This page collects calculated Debye temperature and density for 11 crystals that contain nitrogen. The calculations were carried out in SevenNet at the SevenNet-l3i5 level.

```
crystal     structure  elastic Debye temperature (K)  density (g/cm³)
Y6Al2N          Fm-3m                            237            4.573
YAlGa4N6           Cm                            521            5.306
Ti2VCN2          I4mm                            802            5.430
Sc2AlGa3N6       C2/m                            620            5.559
YSc2InN4        I-4m2                            598            5.665
Sn3N4           I-43d                            356            6.233
TiNbN2          P-6m2                            648            6.729
Zr2HfTiN4          Cm                            577            8.349
HfTiCr2N2          Pm                            383            8.558
Zr2HfN3        I4/mmm                            527            9.238
VWN2             Pmm2                            464           11.275
```

The highest density in the table is found for VWN2 (11.275 g/cm³), the lowest for Y6Al2N (4.573 g/cm³). In this table, density and Debye temperature do not appear to be related in any clear way. A mean density of 5.146 g/cm³ is found for the 3 crystals that contain aluminium, compared with 7.685 g/cm³ for the rest.